### Crystals with the cubic perovskite structure: lattice parameter a and band gap

The values in this table are calculated lattice parameter a and band gap for 15 crystals with the cubic perovskite structure, obtained with optB88-vdW as implemented in CP2K. The mean atomic mass is not a calculated result but follows from the formula.

```
crystal	mean atomic mass (u)	a (Å)	band gap (eV)
CsCaF3	46	4.5461	7.11
LaAlO3	43	3.8106	3.35
CsCdF3	60	4.5287	3.33
SrZrO3	45	4.1742	3.29
CaZrO3	36	4.1373	3.29
HfPbO3	87	4.1356	2.41
CsPbCl3	89	5.6877	2.14
CsCdCl3	70	5.2965	1.68
CaSnO3	41	4.0702	1.20
CsGeCl3	62	5.3052	1.09
SrSnO3	51	4.1200	0.78
MgSnO3	38	4.0332	0.76
CsHgF3	78	4.6444	0.68
CsSnI3	126	6.2898	0.61
SrNbO3	46	4.0691	0.00
```

Across the table, the lattice parameter a tends to be larger in crystals whose mean atomic mass is higher. HfPbO3 departs from this pattern relative to CsCaF3. Its mean atomic mass is higher, 87 u against 46 u, while its lattice parameter a is smaller, 4.1356 Å against 4.5461 Å. At 6.2898 Å, the lattice parameter a of CsSnI3 is the largest in the table. The smallest is that of LaAlO3, at 3.8106 Å. Down one group, the lattice parameter a rises at each step: MgSnO3 4.0332 Å, CaSnO3 4.0702 Å, SrSnO3 4.1200 Å.